Calculated values of the effective electron mass and effective hole mass for 9 crystals of three elements are summarized below. The calculations used r2SCAN+D3(BJ) as implemented in VASP 6.6.1. The calculations start from structures that had been relaxed with PBE+D3(BJ). The mean atomic mass is given for reference and follows from the formula, not from the calculations.

```json
[
  {"crystal": "Hg3TeS2", "structure": "C2", "electron mass (mₑ)": 0.537, "mean atomic mass (u)": 132.25, "hole mass (mₑ)": 0.850},
  {"crystal": "In2TeSe", "structure": "R3m", "electron mass (mₑ)": 0.076, "mean atomic mass (u)": 109.05, "hole mass (mₑ)": 0.120},
  {"crystal": "Ga2TeSe", "structure": "P3m1", "electron mass (mₑ)": 0.114, "mean atomic mass (u)": 86.50, "hole mass (mₑ)": 0.190},
  {"crystal": "In2SeS", "structure": "P-3m1", "electron mass (mₑ)": 0.137, "mean atomic mass (u)": 85.17, "hole mass (mₑ)": 0.263},
  {"crystal": "Mg2SnBr6", "structure": "C2/m", "electron mass (mₑ)": 1.169, "mean atomic mass (u)": 71.86, "hole mass (mₑ)": 0.975},
  {"crystal": "CdSn3O4", "structure": "P4mm", "electron mass (mₑ)": 0.928, "mean atomic mass (u)": 66.57, "hole mass (mₑ)": 0.918},
  {"crystal": "ZnSn3O4", "structure": "Pmm2", "electron mass (mₑ)": 0.467, "mean atomic mass (u)": 60.69, "hole mass (mₑ)": 0.628},
  {"crystal": "AlB5As6", "structure": "Amm2", "electron mass (mₑ)": 0.175, "mean atomic mass (u)": 44.21, "hole mass (mₑ)": 0.509},
  {"crystal": "B2PN", "structure": "Pmm2", "electron mass (mₑ)": 0.535, "mean atomic mass (u)": 16.65, "hole mass (mₑ)": 0.473}
]
```

The largest effective electron mass in the table belongs to Mg2SnBr6 (1.169 mₑ), and the smallest to In2TeSe (0.076 mₑ). Crystals with a larger effective hole mass tend to have a larger effective electron mass as well, although the trend is not strict. Compared with B2PN, ZnSn3O4 has a larger effective hole mass (0.628 mₑ versus 0.473 mₑ) but an effective electron mass that is smaller (0.467 mₑ versus 0.535 mₑ), contrary to the general tendency.